Calculated maximum zone-centre phonon frequency without LO shift, volume per atom and band gap of crystals that contain oxygen

Here we collect 12 crystals that contain oxygen. For each one the table gives the maximum zone-centre phonon frequency without LO shift, volume per atom and band gap, calculated with PBE+U using SIESTA.

```json
[
  {"crystal": "K2TaBiO6", "structure": "Fm-3m", "max. phonon at Γ, no LO shift (cm⁻¹)": 767, "volume per atom (Å³)": 14.276, "band gap (eV)": 0.000},
  {"crystal": "CuPb2BrO2", "structure": "R-3m", "max. phonon at Γ, no LO shift (cm⁻¹)": 590, "volume per atom (Å³)": 23.191, "band gap (eV)": 1.890},
  {"crystal": "MgTiO3", "structure": "cubic perovskite", "max. phonon at Γ, no LO shift (cm⁻¹)": 645, "volume per atom (Å³)": 11.524, "band gap (eV)": 1.510},
  {"crystal": "SrCaSn2O6", "structure": "Imm2", "max. phonon at Γ, no LO shift (cm⁻¹)": 673, "volume per atom (Å³)": 13.701, "band gap (eV)": 1.521},
  {"crystal": "SnO2", "structure": "P3_221", "max. phonon at Γ, no LO shift (cm⁻¹)": 708, "volume per atom (Å³)": 17.794, "band gap (eV)": 1.550},
  {"crystal": "TiO2", "structure": "P3_221", "max. phonon at Γ, no LO shift (cm⁻¹)": 939, "volume per atom (Å³)": 20.648, "band gap (eV)": 3.530},
  {"crystal": "TiSiO4", "structure": "Cmmm", "max. phonon at Γ, no LO shift (cm⁻¹)": 829, "volume per atom (Å³)": 9.516, "band gap (eV)": 1.397},
  {"crystal": "K2TaVO6", "structure": "Fm-3m", "max. phonon at Γ, no LO shift (cm⁻¹)": 840, "volume per atom (Å³)": 12.119, "band gap (eV)": 0.760},
  {"crystal": "CoAgO2", "structure": "R-3m", "max. phonon at Γ, no LO shift (cm⁻¹)": 575, "volume per atom (Å³)": 10.713, "band gap (eV)": 1.306},
  {"crystal": "NaAuO2", "structure": "C2/m", "max. phonon at Γ, no LO shift (cm⁻¹)": 544, "volume per atom (Å³)": 14.133, "band gap (eV)": 0.960},
  {"crystal": "ZrGeO4", "structure": "Cmmm", "max. phonon at Γ, no LO shift (cm⁻¹)": 752, "volume per atom (Å³)": 11.635, "band gap (eV)": 1.034},
  {"crystal": "K2NiO2", "structure": "I4/mmm", "max. phonon at Γ, no LO shift (cm⁻¹)": 790, "volume per atom (Å³)": 20.478, "band gap (eV)": 2.415}
]
```

Knowing the maximum zone-centre phonon frequency without LO shift of one of these crystals tells you little about its band gap. Averaged over the 3 crystals that contain titanium, the maximum zone-centre phonon frequency without LO shift is 804 cm⁻¹, compared with 693 cm⁻¹ for the rest.